The table below lists 16 cadmium-doped crystals that contain phosphorus with their distance to the site's neighbours and change in volume per atom, all of them calculated with PBEsol in VASP 6.6.1.

| crystal | crystal structure | defect | mean distance to neighbours (Å) | change in volume (%) |
|---|---|---|---|---|
| Al2Ga4P3N3 | P3m1 | Cd-doped, cell of 36 atoms | 2.209 | 0.515 |
| AlGa3P4 | P-43m | Cd-doped, cell of 32 atoms | 2.484 | 1.064 |
| GaP | zinc blende | Cd-doped, cell of 32 atoms | 2.485 | 1.174 |
| Ga5InP6 | Pmm2 | Cd-doped, cell of 24 atoms | 2.492 | 1.686 |
| Ga2In2AsP3 | R3m | Cd-doped, cell of 32 atoms | 2.496 | -0.477 |
| GaAlP2 | R3m | Cd-doped, cell of 32 atoms | 2.496 | 1.047 |
| Ga2InP3 | P3m1 | Cd-doped, cell of 24 atoms | 2.509 | 1.397 |
| AlIn4P5 | R3m | Cd-doped, cell of 30 atoms | 2.518 | -0.287 |
| AlGa2InP4 | I-42m | Cd-doped, cell of 32 atoms | 2.519 | -0.296 |
| Ga5As3P2 | R3m | Cd-doped, cell of 30 atoms | 2.531 | 1.146 |
| InPS4 | I-4 | Cd-doped, cell of 30 atoms | 2.533 | -0.605 |
| AlInP2 | I-42d | Cd-doped, cell of 32 atoms | 2.541 | -0.145 |
| In4As3P | P-4m2 | Cd-doped, cell of 32 atoms | 2.586 | -0.405 |
| Al5As4P | R3m | Cd-doped, cell of 30 atoms | 2.589 | 1.111 |
| Ga4Sb3P | P-43m | Cd-doped, cell of 32 atoms | 2.686 | 0.860 |
| CaAgP | P-62m | Cd-doped, cell of 27 atoms | 3.030 | 1.164 |

Sorting by change in volume per atom leaves the distances to the site's neighbours scattered, so for this set there is no clear link between them. If you run down the column, Cd-doped Ga5InP6 has the largest change in volume per atom at 1.686 %, and Cd-doped InPS4 has the smallest at -0.605 %.